We calculated shear modulus, mean nearest-neighbour distance, Debye temperature and elastic constant C44 for 10 crystals of two elements. The runs used PET-OMat-S in UPET. Results are in the table.

| crystal | structure | shear modulus (GPa) | mean nearest-neighbour distance (Å) | elastic Debye temperature (K) | C44 (GPa) |
|---|---|---|---|---|---|
| Th3Na | Cu3Au type | 22.15 | 3.57 | 161.2 | 30.1 |
| WMo3 | P4/mmm | 121.44 | 2.74 | 415.1 | 107.0 |
| Mg7Pd3 | Im-3m | 18.01 | 2.73 | 260.6 | 17.3 |
| NaCu2 | cubic Laves | 28.28 | 2.70 | 306.6 | 30.9 |
| SrSi2 | CdI2 type | 38.44 | 2.68 | 387.3 | 49.1 |
| PtRu4 | I4/mmm | 145.39 | 2.63 | 440.6 | 152.3 |
| Co3Pd | Cu3Au type | 88.00 | 2.58 | 434.8 | 123.5 |
| FeNi2 | I4/mmm | 83.45 | 2.50 | 461.9 | 121.4 |
| Si3Sn | P-4m2 | 42.34 | 2.45 | 397.2 | 52.8 |
| Ru2P | antifluorite | 55.31 | 2.40 | 342.8 | 30.7 |

Crystals with a higher Debye temperature mostly have a higher elastic constant C44 as well. Compare Mg7Pd3 and Th3Na. Debye temperature: 260.6 K and 161.2 K. Elastic constant C44: 17.3 GPa and 30.1 GPa. So Mg7Pd3 has the higher Debye temperature but the lower elastic constant C44. The elastic constant C44 of PtRu4 is the highest in the set (152.3 GPa). The elastic constant C44 of Mg7Pd3 is the lowest (17.3 GPa).